**Computed density and mean nearest-neighbour distance of some crystals that contain nitrogen**

Calculations with PBE in VASP give the density and mean nearest-neighbour distance of the 16 crystals that contain nitrogen collected in the table. The column for mean atomic mass is included for comparison. It is fixed by the formula rather than obtained from the calculations.

| crystal | density (g/cm³) | mean atomic mass (u) | mean nearest-neighbour distance (Å) |
|---|---|---|---|
| AlGa3Sb2N2 (Pmm2) | 5.5 | 63.5 | 2.1770 |
| Si3Ge2SnN8 (Pm) | 4.5 | 32.9 | 1.7920 |
| K5NCl2 (P4/mmm) | 1.8 | 35.0 | 3.0992 |
| Hf3AlN (Cmcm) | 11.4 | 115.3 | 2.3711 |
| TaWN2 (P-3m1) | 15.4 | 98.2 | 2.2104 |
| YAlGaN3 (P2_1) | 4.8 | 37.9 | 1.9714 |
| BaSi6N8 (Imm2) | 3.8 | 27.9 | 1.7960 |
| Ti5C2N3 (Immm) | 5.2 | 30.5 | 2.1259 |
| Al5BN6 (R32) | 3.2 | 19.1 | 1.7373 |
| TiRu3CN3 (P3m1) | 8.1 | 50.6 | 2.0112 |
| K5I2N (P4/mmm) | 2.5 | 57.9 | 3.2496 |
| ZrHfMoN3 (P3m1) | 10.0 | 67.9 | 2.2151 |
| ZrHfMo4N6 (P3m1) | 9.5 | 61.5 | 2.2049 |
| Ti4Al2CN (P-6m2) | 4.1 | 33.9 | 2.2856 |
| Ta3NbV2N6 (P-6) | 10.5 | 68.5 | 2.0612 |
| LaScAlN3 (I4mm) | 5.2 | 42.1 | 2.0339 |

Looking down the column for density, we find the highest value for TaWN2 (15.4 g/cm³) and the lowest for K5NCl2 (1.8 g/cm³). Crystals with a higher mean atomic mass mostly have a higher density as well. Compare K5I2N with Ti5C2N3. The mean atomic mass of K5I2N is 57.9 u, that of Ti5C2N3 30.5 u, and yet the density of K5I2N (2.5 g/cm³) is lower than that of Ti5C2N3 (5.2 g/cm³). Although the atoms of K5I2N are heavier on average than those of Ti5C2N3, K5I2N has the lower density. The reason is its larger volume per atom, 38.28 Å³ compared with 9.82 Å³, since density equals mean atomic mass over volume per atom. If we separate the 3 crystals that contain hafnium from the rest, we find a mean density of 10.3 g/cm³ for them and of 5.7 g/cm³ for the others.